### Densities of crystals of space group P6_3/mmc that contain hydrogen

The table lists the densities of 14 crystals of space group P6_3/mmc that contain hydrogen, calculated with PBE in the unnamed plane-wave code. Mean atomic masses are taken from the formulae, not from the calculations. With PBE, volumes typically exceed measured values by a small margin, and densities are correspondingly slightly low.

```
crystal  density (g/cm³)  mean atomic mass (u)
Bi3H                9.82                 157.0
Hf5H2              12.50                 127.8
PbH2                8.12                  69.7
PtH2                9.48                  65.7
InHgH3              4.35                  63.7
CoTeH               8.00                  62.5
TaHO2               9.20                  53.5
OsH3               13.73                  48.3
K3H                 0.92                  29.6
CaH                 1.89                  20.5
KH                  1.22                  20.1
MgH                 1.66                  12.7
BeH                 1.35                   5.0
H                   0.10                   1.0
```

The density and the mean atomic mass broadly move together: crystals with a higher density generally have a higher mean atomic mass. For OsH3 and PbH2 the order is different: OsH3 has the higher density (13.73 g/cm³ versus 8.12 g/cm³), while its mean atomic mass (48.3 u) is lower than that of PbH2 (69.7 u). Density equals mean atomic mass over volume per atom. PbH2 has the heavier atoms, but at 14.26 Å³ per atom, against 5.84 Å³ for OsH3, they are spread out enough to make it the less dense. Down one group of the periodic table, the density increases step by step: BeH 1.35 g/cm³, MgH 1.66 g/cm³, CaH 1.89 g/cm³. Of all the entries, OsH3 has the highest density, at 13.73 g/cm³. The lowest density, 0.10 g/cm³, is found for H.